### Calculated defect formation energy and maximum shift of a host atom for point defects in crystals that contain gallium

Listed here are 18 point defects in crystals that contain gallium and their defect formation energy and maximum shift of a host atom, each value calculated by UPET with PET-OMat-S.

```
crystal      crystal structure                                             defect  defect formation energy (eV)  max. shift of a host atom (Å)
GaInP2                    P3m1                Ga-on-In antisite, cell of 36 atoms                         -0.45                          0.142
AlGa2N3                   P3m1  Al-on-Ga antisite (site 1 of 4), cell of 48 atoms                         -1.89                          0.061
Al2GaIn2P5                 R3m         In vacancy (site 2 of 2), cell of 29 atoms                          3.68                          0.316
Ga2AsP                     R3m                        P vacancy, cell of 27 atoms                          2.02                          0.512
Ga3SbAs2                  P3m1         Ga vacancy (site 2 of 6), cell of 35 atoms                          2.83                          0.266
Al2GaAs3                  P3m1                  Al interstitial, cell of 37 atoms                          2.61                          0.110
Ga5InAs5P                 P3m1                  Cu interstitial, cell of 37 atoms                          1.26                          0.123
ZnGaPS                     R3m                       Ga vacancy, cell of 27 atoms                          4.39                          0.117
Al5GaAs3P2N                 Cm                  Ga interstitial, cell of 37 atoms                          1.22                          1.121
GaAs               zinc blende                  As interstitial, cell of 33 atoms                          3.16                          1.311
GaMo3                    Pm-3n                       Ga vacancy, cell of 31 atoms                          3.22                          0.040
AlGa3In2N6                  Pm  In-on-Ga antisite (site 1 of 3), cell of 24 atoms                          1.29                          0.143
MgGaInO4                   R3m                Mg-on-Ga antisite, cell of 28 atoms                         -0.04                          0.085
YGa2N3                    P3m1         Ga vacancy (site 1 of 2), cell of 23 atoms                          6.33                          0.296
ScAlGa2N4                P-42m                Al-on-Ga antisite, cell of 32 atoms                         -1.79                          0.061
GaBP2                     P3m1                        B vacancy, cell of 35 atoms                          0.67                          1.767
Al2GaInN4                P-42m                       In vacancy, cell of 31 atoms                          5.64                          0.050
Ga2In4As3P3                 Cm  Ga-on-In antisite (site 4 of 4), cell of 36 atoms                         -0.32                          0.149
```

Maximum shift of a host atom spans from 0.040 Å for the Ga vacancy in GaMo3 to 1.767 Å for the B vacancy in GaBP2. Between maximum shift of a host atom and defect formation energy the table shows no evident link.